## Point defects in crystals that contain antimony compared by distance to the site's neighbours and change in volume per atom

The following table gives calculated distance to the site's neighbours and change in volume per atom for 10 point defects in crystals that contain antimony. The calculations used LDA and were carried out in GPAW.

```
crystal	crystal structure	defect	mean distance to neighbours (Å)	change in volume (%)
BiSbTe2Se	R3m	12.5% I, +1.5% biaxial strain in the (0001) plane	3.17	0.473
GaSb	zinc blende	12.5% Ag	2.61	0.151
Y3Au3Sb4	I-43d	16.7% Hg	2.93	1.471
B2SbAs	R3m	Zn-doped, cell of 28 atoms	2.36	3.012
Sb	R-3m	6.25% As	3.01	-1.813
In2SbAs	P-4m2	25% Sn	2.66	2.443
AlGa2Sb3	C222_1	25% Mg	2.73	2.282
La3Si3Sb	P-6m2	Sn-doped, cell of 28 atoms	2.61	-0.009
B3SbAs2	Imm2	Si-doped, cell of 30 atoms	2.04	-0.525
Al2GaSb3	P3m1	25% Hg	2.74	1.649
```

No clear trend links distance to the site's neighbours to change in volume per atom in this set of crystals. The largest change in volume per atom in the table belongs to Zn-doped B2SbAs, and the smallest change in volume per atom belongs to Sb with 6.25% As.